## Crystals that contain titanium: elastic constant C12 and c-axis Drude plasma energy

Here are 15 crystals that contain titanium, each with its elastic constant C12 and c-axis Drude plasma energy. The numbers come from calculations with PBEsol, run in the unnamed code.

```
crystal,structure,C12 (GPa),c-axis Drude plasma energy (eV)
Ti2N,rutile,207.1,5.057
TiTaB2,P4/mmm,205.4,6.340
TiTa2CN2,P-6m2,198.2,3.500
TiVSi,P4/nmm,172.7,2.785
TiAlW2,P4/mmm,172.6,7.092
HfTiAsC,P3m1,156.2,2.786
TiCuW,P4/nmm,151.1,3.610
TiCuMo,P4/nmm,145.6,3.895
ScTiN2,P4/mmm,145.3,6.188
HfTiSi,P4/nmm,141.8,3.154
TiTaC,R3m,137.8,5.102
TiWN,P3m1,128.0,5.711
TiVC,R3m,120.5,4.570
ScTi5,P-62m,70.3,2.352
MgZr2Ti,P4/mmm,34.0,3.545
```

- In this table, the elastic constant C12 and the c-axis Drude plasma energy show no clear relation.
- Split the table in two. The 3 crystals that contain tantalum average 180.5 GPa in elastic constant C12, and the remaining ones average 137.1 GPa.
- The elastic constant C12 barely separates TiVSi (172.7 GPa) from TiAlW2 (172.6 GPa). The c-axis Drude plasma energy does, at 2.785 eV and 7.092 eV.
- At the top of the elastic constant C12 scale sits Ti2N, with 207.1 GPa. At the bottom sits MgZr2Ti, with 34.0 GPa.